## Point defects in crystals that contain sulfur and their calculated density of states near the Fermi level and defect formation energy

Below are the density of states near the Fermi level and defect formation energy of 19 point defects in crystals that contain sulfur. All values were calculated at the PBE+D3(BJ) level with VASP 6.6.1.

| crystal | crystal structure | defect | DOS within 0.4 eV of the Fermi level (states/eV per atom) | defect formation energy (eV) |
|---|---|---|---|---|
| TaWS4 | Cm | Ta interstitial, cell of 37 atoms | 0.13 | -1.8 |
| Hf3TeSe3S2 | P3m1 | Li interstitial, cell of 37 atoms | 0.21 | -1.7 |
| HfSeS | P-6m2 | S interstitial, cell of 25 atoms | 0.16 | 0.0 |
| Sn2TeSeS2 | P3m1 | H interstitial, cell of 37 atoms | 0.28 | 0.3 |
| SnTeS | P3m1 | Te-on-S antisite (site 1 of 2), cell of 24 atoms | 0.38 | 0.5 |
| TaSnS4 | P2/m | S vacancy (next to 2 Sn and 1 Ta), cell of 23 atoms | 0.27 | 1.2 |
| ReMoSn2S8 | P3m1 | S-on-Sn antisite (site 2 of 2), cell of 36 atoms | 0.27 | 1.5 |
| LiTi3S6 | P-3m1 | Li vacancy, cell of 39 atoms | 0.32 | 2.0 |
| NbWS4 | P-6m2 | S vacancy (next to 3 Nb), cell of 23 atoms | 0.29 | 2.8 |
| Ta2Mo2Se3S5 | Pm | Se vacancy (site 1 of 3), cell of 23 atoms | 0.47 | 2.8 |
| TiPtS4 | P-3m1 | Ti-on-S antisite (next to 3 Ti), cell of 24 atoms | 0.57 | 3.1 |
| TaNbS4 | P6_3/mmc | S vacancy (next to 3 Ta), cell of 35 atoms | 0.50 | 3.2 |
| NbSeS | P-6m2 | Nb vacancy (next to 6 Se), cell of 23 atoms | 0.58 | 4.3 |
| NbW3Se6S2 | Cm | W vacancy (site 1 of 3), cell of 23 atoms | 0.47 | 4.8 |
| TaWSe2S2 | P-6m2 | S-on-W antisite, cell of 24 atoms | 0.47 | 4.8 |
| ZrMo3S8 | Pmm2 | Mo vacancy (site 2 of 3), cell of 23 atoms | 0.32 | 5.2 |
| VWSeS3 | P3m1 | V vacancy, cell of 23 atoms | 0.37 | 5.4 |
| WMoS2O2 | P-6m2 | W vacancy, cell of 23 atoms | 0.34 | 5.8 |
| NbMoS4 | P-6m2 | Mo vacancy, −1.2% biaxial strain in the (0001) plane, cell of 23 atoms | 0.70 | 6.9 |

There is a general tendency for the density of states near the Fermi level to be higher in crystals whose defect formation energy is higher, with some departures. One departure from the trend: the W vacancy in WMoS2O2 has a higher defect formation energy than the Ti-on-S antisite in TiPtS4 (5.8 eV versus 3.1 eV), while its density of states near the Fermi level is lower (0.34 states/eV per atom versus 0.57 states/eV per atom). The highest density of states near the Fermi level in the table belongs to the Mo vacancy in NbMoS4 (0.70 states/eV per atom), and the lowest to the Ta interstitial in TaWS4 (0.13 states/eV per atom). The 5 crystals that contain niobium have a mean density of states near the Fermi level of 0.51 states/eV per atom, against 0.33 states/eV per atom for the others. All defects considered are neutral. Their energies are given for atoms exchanged with the pure elements.